For 18 films with (11-20) faces, the ionisation energy and band gap were calculated with LDA, using SIESTA, and are listed in the table. These calculations start from structures that had already been relaxed with PBEsol.

\begin{tabular}{lrrrr}
\hline
crystal & crystal structure & film & ionisation energy (eV) & band gap (eV) \\
\hline
AlGaO3(11-20) & R3c & 9.8 Å & 7.359 & 2.2 \\
InN(11-20) & wurtzite & 5.3 Å & 5.423 & 0.4 \\
GaCuS2(11-20) & P3m1 & 7.5 Å & 5.487 & 1.2 \\
GaAlP2(11-20) & P3m1 & 5.8 Å & 5.725 & 1.1 \\
AlGa4P5(11-20) & R3m & 5.8 Å & 5.489 & 0.3 \\
MgTe(11-20) & wurtzite & 9.1 Å & 6.109 & 2.8 \\
In3Sb2As(11-20) & P3m1 & 9.0 Å & 4.787 & 0.8 \\
CdHgTeS(11-20) & R3m & 4.4 Å & 5.673 & 1.8 \\
ScGaN2(11-20) & R3m & 8.3 Å & 4.332 & 1.6 \\
LiNbO3(11-20) & R3c & 5.1 Å & 6.523 & 3.5 \\
AlGaInAs3(11-20) & P3m1 & 6.2 Å & 5.231 & 0.3 \\
InGaZnO4(11-20) & R3m & 6.6 Å & 6.612 & 1.7 \\
Al2SbAs(11-20) & R3m & 4.2 Å & 5.417 & 1.7 \\
Pb5Te2S3(11-20) & R-3m & 8.6 Å & 4.764 & 1.0 \\
NaLi5P2(11-20) & P3m1 & 6.5 Å & 3.213 & 0.9 \\
Al3In2AsP4(11-20) & R3m & 8.0 Å & 5.526 & 1.3 \\
InF3(11-20) & R-3c & 13.5 Å & 9.718 & 2.5 \\
In5As3P2(11-20) & R3m & 8.5 Å & 5.174 & 1.1 \\
\hline
\end{tabular}

In most cases, a crystal whose ionisation energy is higher also has a larger band gap. For AlGa4P5(11-20) and ScGaN2(11-20), the relation is reversed. The ionisation energy of AlGa4P5(11-20) is higher (5.489 eV against 4.332 eV), but its band gap is smaller (0.3 eV against 1.6 eV). At 9.718 eV, the ionisation energy of InF3(11-20) is the highest in the set. At the other end is NaLi5P2(11-20), with 3.213 eV.